## Computed minimum direct gaps for a set of crystals that contain scandium

For 14 crystals that contain scandium, the minimum direct gaps are given in the following table. The values were obtained from calculations with r2SCAN+rVV10 in VASP 6.6.1. The crystal structures used here had been relaxed beforehand with a different method, rev-vdW-DF2. The mean atomic mass in the table is not a result of the calculations. It follows directly from the formula.

```json
[
  {"crystal": "ScNbPb2O6 (Pmm2)", "mean atomic mass (u)": 65, "minimum direct gap (eV)": 2.76},
  {"crystal": "ScBN2 (P3m1)", "mean atomic mass (u)": 21, "minimum direct gap (eV)": 2.70},
  {"crystal": "ScAlBN3 (P3m1)", "mean atomic mass (u)": 21, "minimum direct gap (eV)": 1.61},
  {"crystal": "ScAlB2N4 (P3m1)", "mean atomic mass (u)": 19, "minimum direct gap (eV)": 1.60},
  {"crystal": "Sc4GeTe7 (P-3m1)", "mean atomic mass (u)": 95, "minimum direct gap (eV)": 1.17},
  {"crystal": "Sc2Ge2O5 (P-3m1)", "mean atomic mass (u)": 35, "minimum direct gap (eV)": 1.14},
  {"crystal": "Sc3AlB2N6 (Amm2)", "mean atomic mass (u)": 22, "minimum direct gap (eV)": 0.95},
  {"crystal": "ScAlBN3 (Cmcm)", "mean atomic mass (u)": 21, "minimum direct gap (eV)": 0.84},
  {"crystal": "ScGeBiTe4 (R3m)", "mean atomic mass (u)": 120, "minimum direct gap (eV)": 0.83},
  {"crystal": "Sc2SnTe4 (R-3m)", "mean atomic mass (u)": 103, "minimum direct gap (eV)": 0.82},
  {"crystal": "Sc2Ge2Te5 (P-3m1)", "mean atomic mass (u)": 97, "minimum direct gap (eV)": 0.74},
  {"crystal": "Sc2SnTe4 (I-4m2)", "mean atomic mass (u)": 103, "minimum direct gap (eV)": 0.65},
  {"crystal": "ScSbTe2Se (R3m)", "mean atomic mass (u)": 100, "minimum direct gap (eV)": 0.45},
  {"crystal": "ScGeSb3Te7 (P3m1)", "mean atomic mass (u)": 115, "minimum direct gap (eV)": 0.40}
]
```

- The largest minimum direct gap in the table is found for ScNbPb2O6 (2.76 eV), and the smallest minimum direct gap for ScGeSb3Te7 (0.40 eV).
- As a rule, crystals with a higher mean atomic mass are seen to have a smaller minimum direct gap, although there are exceptions.
- The trend does not hold everywhere. Compared with ScAlBN3 (Cmcm), ScNbPb2O6 has a higher mean atomic mass (65 u against 21 u), but its minimum direct gap is larger (2.76 eV against 0.84 eV).